## Films with (11-20) faces that contain arsenic: surface energy and band gap

The following surface energy and band gap values were obtained from VASP 6.6.1 calculations with PBEsol. The set comprised 13 films with (11-20) faces that contain arsenic.

| crystal | crystal structure | film | surface energy (J/m²) | band gap (eV) |
|---|---|---|---|---|
| Cd2AsCl(11-20) | P3m1 | 4.4 Å | 0.14 | 1.7 |
| InBAs2(11-20) | R3m | 5.7 Å | 0.18 | 0.4 |
| GaInAsP(11-20) | R3m | 4.1 Å | 0.48 | 1.7 |
| GaIn2As2P(11-20) | P3m1 | 4.2 Å | 0.50 | 1.6 |
| Ga2In2SbAs3(11-20) | R3m | 8.5 Å | 0.53 | 0.9 |
| GaIn2AsP2(11-20) | P3m1 | 8.2 Å | 0.58 | 1.2 |
| Ba2AuPtAs2(11-20) | P-6m2 | 4.4 Å | 0.70 | 0.0 |
| AlGa3As2P2(11-20) | R3m | 7.9 Å | 0.78 | 1.0 |
| BaPdAs(11-20) | P-6m2 | 4.3 Å | 0.86 | 0.0 |
| Al2AsP(11-20) | R3m | 13.8 Å | 0.88 | 0.8 |
| InBAsN(11-20) | R3m | 6.9 Å | 0.89 | 0.3 |
| BeGeAsP(11-20) | R3m | 9.4 Å | 0.90 | 0.0 |
| NbMoAs2(11-20) | P-6m2 | 4.8 Å | 1.21 | 0.0 |

A larger band gap mostly went together with a lower surface energy. The trend did not hold for GaIn2AsP2(11-20) compared with InBAs2(11-20). Although GaIn2AsP2(11-20) had the larger band gap (1.2 eV versus 0.4 eV), its surface energy (0.58 J/m²) was higher than that of InBAs2(11-20) (0.18 J/m²). The tendency likewise did not hold for Al2AsP(11-20) and Ba2AuPtAs2(11-20). The band gap of Al2AsP(11-20) was larger at 0.8 eV, compared with 0.0 eV for Ba2AuPtAs2(11-20), while its surface energy was higher, at 0.88 J/m² compared with 0.70 J/m².